**Calculated volume per atom and density of crystals of two elements**

This table gives calculated volume per atom and density for 15 crystals of two elements. The calculations used PBE and were run in the unnamed code. The mean atomic mass comes straight from the formula, not from the calculations.

```
crystal            mean atomic mass (u)  volume per atom (Å³)  density (g/cm³)
W5B (P6/mmm)                      155.0                 15.36            16.75
AlW (R-3m)                        105.4                 15.76            11.11
HgTe (Pm)                         164.1                 30.33             8.98
EuBi (CsCl type)                  180.5                 34.52             8.68
Ni2Si (P4mm)                       48.5                 12.11             6.65
PdB3 (P-6m2)                       34.7                  8.75             6.59
CdS (P6_3/mmc)                     72.2                 24.80             4.84
Ti6Ge (I4/mmm)                     51.4                 18.11             4.71
Ti3C (Immm)                        38.9                 14.67             4.40
Ge5S (P4/mmm)                      65.9                 25.94             4.22
Ti4Al (Im-3m)                      43.7                 20.42             3.55
Si2C3 (R-3c)                       18.4                  9.49             3.23
BN (P4_322)                        12.4                  6.50             3.17
CsP2 (fluorite)                    65.0                 34.67             3.11
Ca3F (Cu3Au type)                  34.8                 35.04             1.65
```

The range of density runs from 1.65 g/cm³ for Ca3F up to 16.75 g/cm³ for W5B. The mean atomic mass mostly goes up with the density.

PdB3 and CsP2 go against this. PdB3 has the higher density (6.59 g/cm³ against 3.11 g/cm³), yet its mean atomic mass is lower (34.7 u against 65.0 u). Why is CsP2 less dense than PdB3 when its atoms are heavier? Each atom in CsP2 occupies 34.67 Å³, against 8.75 Å³ in PdB3, and that outweighs the extra mass. Likewise, Ni2Si has a higher density than Ge5S, at 6.65 g/cm³ against 4.22 g/cm³, and still a lower mean atomic mass, at 48.5 u against 65.9 u. Ge5S has heavier atoms than Ni2Si, yet it is less dense. Its atoms just take up more space: 25.94 Å³ each for Ge5S, 12.11 Å³ for Ni2Si.